**Computed values of band gap and electron affinity for films that contain sulfur**

I used SIESTA with PBE to calculate the band gap and electron affinity of 15 films that contain sulfur. The table collects the results.

<table>
<tr><th>crystal</th><th>crystal structure</th><th>film</th><th>band gap (eV)</th><th>electron affinity (eV)</th></tr>
<tr><td>Cd2SeS(11-20)</td><td>R-3m</td><td>7.9 Å</td><td>0.31</td><td>4.744</td></tr>
<tr><td>Pb3Te2S(10-10)</td><td>P-3m1</td><td>7.8 Å</td><td>0.56</td><td>3.907</td></tr>
<tr><td>TiCu4S4(001)</td><td>I-42m</td><td>5.3 Å</td><td>0.76</td><td>4.318</td></tr>
<tr><td>AlGaS3(001)</td><td>C2/m</td><td>13.8 Å</td><td>1.35</td><td>4.912</td></tr>
<tr><td>K2S3(100)</td><td>Cmc2_1</td><td>11.0 Å</td><td>1.38</td><td>2.951</td></tr>
<tr><td>Cd5SeS4(11-20)</td><td>R3m</td><td>8.5 Å</td><td>1.78</td><td>4.180</td></tr>
<tr><td>MgZn3Te2S2(11-20)</td><td>P3m1</td><td>10.4 Å</td><td>1.93</td><td>3.354</td></tr>
<tr><td>Cd6TeSe2S3(10-10)</td><td>P31m</td><td>6.5 Å</td><td>1.98</td><td>3.701</td></tr>
<tr><td>KScTeS(11-20)</td><td>R3m</td><td>4.1 Å</td><td>2.13</td><td>2.749</td></tr>
<tr><td>CdZnS2(11-20)</td><td>R3m</td><td>5.9 Å</td><td>2.21</td><td>3.629</td></tr>
<tr><td>Na2S(110)</td><td>antifluorite</td><td>9.3 Å</td><td>2.32</td><td>1.867</td></tr>
<tr><td>MgZn2CdS4(11-20)</td><td>P3m1</td><td>7.9 Å</td><td>2.62</td><td>3.526</td></tr>
<tr><td>Zn3Cd2Te2S3(11-20)</td><td>R3m</td><td>4.2 Å</td><td>2.66</td><td>3.098</td></tr>
<tr><td>Mg4CdS5(11-20)</td><td>R3m</td><td>6.1 Å</td><td>2.75</td><td>3.016</td></tr>
<tr><td>Mg2SeS(11-20)</td><td>P3m1</td><td>6.2 Å</td><td>3.08</td><td>2.821</td></tr>
</table>

The electron affinity and the band gap tend to move in opposite directions, with some exceptions. I note CdZnS2(11-20) and K2S3(100) as one departure from the rule. The electron affinity of CdZnS2(11-20) (3.629 eV) is larger than that of K2S3(100) (2.951 eV), and still its band gap, 2.21 eV, is larger than 1.38 eV. The electron affinity ranges from 1.867 eV for Na2S(110) to 4.912 eV for AlGaS3(001).